We calculated the mean nearest-neighbour distance and band gap of 6 single layers with PW91. The calculations were run in GPAW 26.7.0, and the results are collected in the table below.

```
crystal  mean nearest-neighbour distance (Å)  band gap (eV)
W3MoO8                                  2.04            1.2
W3MoS8                                  2.42            1.7
W3MoSe8                                 2.55            1.5
TiSe2                                   2.56            0.0
W3MoTe8                                 2.73            1.1
FeI2                                    2.83            0.0
```

Broadly, the mean nearest-neighbour distance moves against the band gap: a larger band gap mostly goes with a smaller mean nearest-neighbour distance. W3MoS8 and W3MoO8 show an exception. The band gap is larger for W3MoS8 (1.7 eV, against 1.2 eV for W3MoO8), yet the mean nearest-neighbour distance of W3MoS8 is larger: 2.42 Å against 2.04 Å.